Films with (110) faces: electron affinity and surface energy

The table below lists the electron affinity and surface energy of 19 films with (110) faces, calculated with PBEsol in VASP.

| crystal | crystal structure | film | electron affinity (eV) | surface energy (J/m²) |
|---|---|---|---|---|
| NbBiTe4(110) | Imma | 5.7 Å | 4.570 | 0.25 |
| Na3Bi(110) | Fm-3m | 5.4 Å | 2.940 | 0.32 |
| PbTe(110) | rock salt | 18.2 Å | 4.082 | 0.37 |
| VCrO4(110) | Cmcm | 4.6 Å | 6.249 | 0.42 |
| GeSe2(110) | I-42d | 12.2 Å | 4.646 | 0.51 |
| MgZnHF3(110) | Cmcm | 9.0 Å | 2.545 | 0.57 |
| GeS2(110) | I-42d | 11.8 Å | 4.595 | 0.59 |
| ReMoTe2S2(110) | Imm2 | 10.0 Å | 4.544 | 0.59 |
| InP(110) | zinc blende | 22.8 Å | 4.300 | 0.68 |
| CdSnP2(110) | I-42d | 6.3 Å | 4.854 | 0.70 |
| TaGaO4(110) | I4_1/amd | 4.5 Å | 5.499 | 0.98 |
| HfTiO4(110) | I4_1/amd | 7.1 Å | 4.505 | 1.00 |
| Ba2YTaO6(110) | Fm-3m | 6.0 Å | 2.766 | 1.33 |
| Si3GeC2(110) | C222_1 | 4.5 Å | 4.220 | 1.34 |
| InN(110) | zinc blende | 10.6 Å | 4.859 | 1.45 |
| ScNiSb(110) | half-Heusler | 8.5 Å | 3.790 | 1.59 |
| ZrPdSn(110) | half-Heusler | 4.5 Å | 3.953 | 1.70 |
| Ti2C(110) | Fd-3m | 4.3 Å | 3.832 | 2.09 |
| Sc3In2N5(110) | C2/m | 9.1 Å | 3.296 | 2.27 |

The largest electron affinity in the table belongs to VCrO4(110) (6.249 eV), whereas the smallest electron affinity is found for MgZnHF3(110) (2.545 eV). No clear relation between surface energy and electron affinity can be seen in this table.